### Films that contain manganese, calculated density of states near the Fermi level and maximum atomic spin moment

The table lists density of states near the Fermi level and maximum atomic spin moment for 14 films that contain manganese. All values were calculated at the r2SCAN level with VASP 6.6.1. The geometries come from an earlier relaxation with PBE.

| crystal | crystal structure | film | DOS within 0.2 eV of the Fermi level (states/eV per atom) | max. spin moment of an atom (μB) |
|---|---|---|---|---|
| MnNi2Mo(001) | – | 11 Å, Mn at the surface | 1.046 | 4.093 |
| MnCo3(110) | Pmmm | 6.1 Å | 0.812 | 3.875 |
| MnFe2Co(110) | P4mm | 6.0 Å | 0.808 | 3.730 |
| Mn3Sn(0001) | P6_3/mmc | 4.3 Å | 0.795 | 3.773 |
| MnFeNi2(100) | I-4m2 | 7.1 Å | 0.700 | 4.089 |
| NbMnP(010) | Pnma | 3.6 Å | 0.659 | 2.765 |
| CaMnBi2(100) | P4/nmm | 9.1 Å | 0.548 | 3.858 |
| MnGe(001) | P2_13 | 4.8 Å | 0.528 | 3.474 |
| Li2MnCoAs2(001) | P-4m2 | 18.7 Å | 0.477 | 3.459 |
| YMnAs2(100) | P4/nmm | 5.8 Å | 0.443 | 3.446 |
| MnGaGe(100) | P4/nmm | 5.9 Å | 0.421 | 3.499 |
| Na2Mn3Al5Ge5(100) | – | 10 Å, Na at the surface | 0.414 | 3.053 |
| Mn3FeB4(001) | – | 8 Å, Fe at the surface | 0.392 | 2.543 |
| MnAlGe(100) | – | 10 Å, Mn at the surface | 0.392 | 3.348 |

The largest maximum atomic spin moment in the table belongs to MnNi2Mo(001), at 4.093 μB. The smallest belongs to Mn3FeB4(001), at 2.543 μB. Crystals with a higher density of states near the Fermi level mostly have a larger maximum atomic spin moment as well. NbMnP(010) breaks the pattern when set beside MnGaGe(100). Its density of states near the Fermi level is higher (0.659 states/eV per atom against 0.421 states/eV per atom). Its maximum atomic spin moment, however, is smaller (2.765 μB against 3.499 μB).